## Calculated volume per atom and minimum direct gap of crystals of four elements

What follows is a table of 16 crystals of four elements together with their volume per atom and minimum direct gap. The values are not measured but calculated, using PBEsol+U as implemented in VASP. The mean atomic mass is listed alongside the calculated values, although it follows simply from the composition given by the formula.

```
crystal,structure,volume per atom (Å³),minimum direct gap (eV),mean atomic mass (u)
Zn2GaPN4,I-4,10.15,3.47,35.9
AlGaCu2O4,C2/m,10.37,2.24,36.0
Sr2ZrTiO6,Fm-3m,13.01,2.66,41.0
AlGaCu2S4,I-4,18.20,1.67,44.0
Ba2ZrTiO6,Fm-3m,13.78,2.61,51.0
Ba2TiSnO6,Fm-3m,13.55,2.90,53.7
HfTiN2O,I4mm,15.87,1.76,54.1
ZnCdW2O8,P2,11.66,2.99,56.1
TiCdSb2S6,R3,22.22,0.88,59.6
ZrHfN2O,I4mm,17.28,2.00,62.7
TiSnPb2O6,I4mm,13.02,2.64,67.7
TiSnPb2O6,Fm-3m,12.92,2.58,67.7
ZnSnAsP,I2_12_12_1,23.38,0.51,72.5
HfTiPb2O6,Pmm2,13.33,2.66,73.7
AlGaCu2Te4,I-4,26.90,0.89,91.8
Cd2HgSeS2,Imm2,26.16,0.21,94.8
```

The largest minimum direct gap in the table belongs to Zn2GaPN4 and the smallest to Cd2HgSeS2, the two values being 3.47 eV and 0.21 eV. The minimum direct gap and the volume per atom tend to run in opposite directions: where the minimum direct gap is larger, the volume per atom is mostly smaller. Compare Ba2TiSnO6 and AlGaCu2O4. Although the minimum direct gap of Ba2TiSnO6 is larger (2.90 eV against 2.24 eV), its volume per atom (13.55 Å³) is larger than the 10.37 Å³ of AlGaCu2O4. A mean minimum direct gap of 0.92 eV is found for the 3 crystals that contain sulfur, and of 2.30 eV for the rest.